Calculated distance to the site's neighbours and substitution energy for copper-doped crystals

I ran PET-OMat-S calculations in UPET on 9 copper-doped crystals, and the table below collects their distance to the site's neighbours and substitution energy.

\begin{tabular}{lrrrr}
\hline
crystal & crystal structure & defect & mean distance to neighbours (Å) & substitution energy (eV) \\
\hline
Al3Ir & P6\_3/mmc & Cu-doped, cell of 48 atoms & 2.715 & -0.35 \\
InAg3 & Cu3Au type & Cu-doped, cell of 32 atoms & 2.943 & 0.33 \\
CdSe & rock salt & Cu-doped, cell of 32 atoms & 2.724 & 1.19 \\
Mg4Pd3 & R-3 & Cu-doped, cell of 28 atoms & 2.979 & 1.28 \\
ZnIn2S4 & spinel & Cu-doped, cell of 28 atoms & 2.368 & 1.38 \\
CoNi3Si8 & Pmmm & Cu-doped, cell of 24 atoms & 2.398 & 1.69 \\
ZnBeO2 & P3m1 & Cu-doped, cell of 36 atoms & 2.033 & 4.28 \\
MgZnO2 & Pmmm & Cu-doped, cell of 48 atoms & 2.156 & 4.81 \\
MgZn2O3 & P3m1 & Cu-doped, cell of 36 atoms & 2.019 & 4.92 \\
\hline
\end{tabular}

On the whole, a higher substitution energy mostly comes with a smaller distance to the site's neighbours here. I note an exception in Cu-doped Mg4Pd3 and Cu-doped Al3Ir. The substitution energy is 1.28 eV for Cu-doped Mg4Pd3 and -0.35 eV for Cu-doped Al3Ir, and the distance to the site's neighbours is 2.979 Å and 2.715 Å, so the distance to the site's neighbours of Cu-doped Mg4Pd3 is larger. The substitution energy is highest for Cu-doped MgZn2O3 and lowest for Cu-doped Al3Ir, at 4.92 eV and -0.35 eV respectively. I treat the defects as neutral, with energies for exchange of atoms with the pure elements.